# Calculated volume per atom, formation energy and density of crystals that contain lithium

This table gives the volume per atom, formation energy and density of 10 crystals that contain lithium, as obtained from SevenNet-0 calculations carried out in SevenNet. The mean atomic mass is given for reference. It depends only on the formula and was not computed.

| crystal | structure | mean atomic mass (u) | volume per atom (Å³) | formation energy (eV/atom) | density (g/cm³) |
|---|---|---|---|---|---|
| LiScTe2 | R3m | 76.77 | 34.10 | -1.0097 | 3.74 |
| CsLiSO | P3m1 | 46.98 | 26.68 | -0.9068 | 2.92 |
| Li2MgSnSe4 | Pc | 59.10 | 26.47 | -0.9536 | 3.71 |
| LiScS2 | P3m1 | 29.00 | 19.70 | -1.7672 | 2.45 |
| LiLaO2 | P3m1 | 44.46 | 16.89 | -2.7325 | 4.37 |
| LiIr6P4 | P-6m2 | 116.74 | 14.36 | -0.5012 | 13.50 |
| Li2MgPbP2O8 | P-3 | 31.09 | 11.20 | -2.3458 | 4.61 |
| Li2Al2SiGe3O12 | P1 | 25.29 | 10.77 | -2.2925 | 3.90 |
| LiAlO2 | Pna2_1 | 16.48 | 10.48 | -2.7732 | 2.61 |
| LiTiO2 | R3m | 21.70 | 9.59 | -2.5978 | 3.76 |

In most cases, a higher mean atomic mass goes together with a larger volume per atom. The trend does not hold for LiIr6P4 and CsLiSO. Although LiIr6P4 has the higher mean atomic mass of the two (116.74 u against 46.98 u), its volume per atom is smaller than that of CsLiSO (14.36 Å³ against 26.68 Å³). The 6 crystals that contain oxygen have a mean volume per atom of 14.27 Å³, compared with 23.66 Å³ for the remaining crystals. These calculations say nothing about whether each crystal can be made. Some of them exist only on paper so far.